**Crystals that contain copper: elastic constant C33 and Debye temperature**

For 10 crystals that contain copper I calculated the elastic constant C33 and Debye temperature with PBE, running the calculations in the unnamed code. The table lists the results. The mean atomic mass follows from the chemical formula alone, so it is not a computed result.

```
crystal	structure	mean atomic mass (u)	C33 (GPa)	elastic Debye temperature (K)
AlCuO2	P6_3/mmc	31	527	614
MgCuO3	R-3	27	206	578
Ga2InCuO4	P-6m2	48	376	452
TiAlCu2	P4/mmm	50	138	399
Ti2CuAg	P4mm	67	155	370
TiAlCu2	P4mm	50	129	365
TaAlCu2	P4mm	84	165	354
InCu2Sb	P-6m2	91	138	246
CuAgSn	I4/mmm	97	127	161
CuHgTeS	P-4m2	106	76	145
```

The Debye temperature ranges from 145 K for CuHgTeS up to 614 K for AlCuO2. On the whole, a higher mean atomic mass goes with a lower Debye temperature in this table. This does not hold for AlCuO2 and MgCuO3: AlCuO2 has the higher mean atomic mass of the two, 31 u against 27 u, and still the higher Debye temperature, 614 K against 578 K. The mean Debye temperature comes to 548 K over the 3 crystals that contain oxygen, and to 291 K over all others.